## Table of minimum optical phonon frequency, bulk modulus, minimum direct gap and elastic constant C44 for crystals that contain selenium

For each of 6 crystals that contain selenium, the minimum optical phonon frequency, bulk modulus, minimum direct gap and elastic constant C44 were calculated with r2SCAN using GPAW and are given in the table below.

| crystal | structure | min. optical phonon at Γ (cm⁻¹) | bulk modulus (GPa) | minimum direct gap (eV) | C44 (GPa) |
|---|---|---|---|---|---|
| Na3BiSe4 | I-43m | 50.3 | 22 | 0.4 | 1.4 |
| InTlSe2 | I4/mcm | 12.0 | 29 | 1.0 | 12.1 |
| NbAg3Te3Se | R3m | 41.6 | 22 | 1.7 | 13.6 |
| ZnCd2Te2Se | P3m1 | 29.9 | 47 | 0.9 | 15.2 |
| NaMg2AlSe4 | I-42m | 71.3 | 43 | 3.2 | 24.3 |
| Zn3Te2Se | I-4m2 | 55.3 | 54 | 1.6 | 36.2 |

Crystals with a higher elastic constant C44 mostly have a higher bulk modulus as well. Compare NbAg3Te3Se and InTlSe2. The elastic constant C44 is 13.6 GPa for NbAg3Te3Se and 12.1 GPa for InTlSe2, and the bulk modulus is 22 GPa for NbAg3Te3Se and 29 GPa for InTlSe2. The crystal with the higher elastic constant C44 thus has the lower bulk modulus, against the tendency. Caveat: these results do not establish that every crystal here can be made. Some exist only on paper.